The table below lists the effective electron mass and volume per atom of 12 crystals that contain sulfur, calculated at the PW91 level with SIESTA.

| crystal | electron mass (mₑ) | volume per atom (Å³) |
|---|---|---|
| ZnH2SO5 (P-1) | 0.49 | 9.918 |
| Ti2Pb2SO5 (Amm2) | 1.06 | 15.864 |
| Be4CdS5 (R3m) | 0.61 | 16.440 |
| Pb2SO5 (C2/m) | 0.57 | 16.510 |
| Ba2SO5 (C2/m) | 0.47 | 18.294 |
| CdZnS2 (P3m1) | 0.15 | 23.280 |
| ZnCdHg2S4 (Pm) | 0.07 | 25.056 |
| Mg3Hg2SeS4 (R3m) | 0.11 | 25.384 |
| CdS (P6_3mc) | 0.12 | 26.315 |
| Mg3Cd2TeS4 (R3m) | 0.17 | 26.451 |
| CdHgS2 (Pmn2_1) | 0.05 | 26.623 |
| Rb2S (antifluorite) | 0.34 | 39.539 |

In general, a larger volume per atom goes along with a smaller effective electron mass in this set. For Rb2S and ZnCdHg2S4 the tendency does not hold. With 39.539 Å³, the volume per atom of Rb2S is larger than the 25.056 Å³ of ZnCdHg2S4, yet its effective electron mass, 0.34 mₑ, is larger than 0.07 mₑ. The 4 crystals that contain oxygen have a mean effective electron mass of 0.65 mₑ, while the remaining ones average 0.20 mₑ.